Using GPAW with GLLB-SC, we calculated the effective hole mass and effective electron mass of 9 single layers that contain tellurium. The table summarizes the values. Before these calculations, the structures were relaxed with PBEsol.

\begin{tabular}{lrr}
\hline
crystal & hole mass (mₑ) & electron mass (mₑ) \\
\hline
Ga3Sb3TeSe6S2 & 0.4 & 0.35 \\
Al2GaIn3Te2Se4 & 0.3 & 0.25 \\
AlCuTe2 & 0.4 & 0.20 \\
GeSb2Te3Se & 0.3 & 0.12 \\
Bi2Te3 & 0.4 & 0.11 \\
Mo4TeSeS6 & 0.6 & 0.59 \\
WMoTe4 & 0.5 & 0.45 \\
Ge2TeSe & 0.1 & 0.11 \\
GeTe & 0.2 & 0.09 \\
\hline
\end{tabular}

The effective electron mass ranges from 0.09 mₑ for GeTe to 0.59 mₑ for Mo4TeSeS6. In most cases, a larger effective hole mass goes together with a larger effective electron mass.

Comparing Bi2Te3 with Al2GaIn3Te2Se4 shows an exception. The effective hole mass of Bi2Te3 is larger (0.4 mₑ against 0.3 mₑ), while its effective electron mass is smaller (0.11 mₑ against 0.25 mₑ). Averaged over the 3 crystals that contain germanium, the effective electron mass is 0.11 mₑ, compared with 0.33 mₑ for the rest.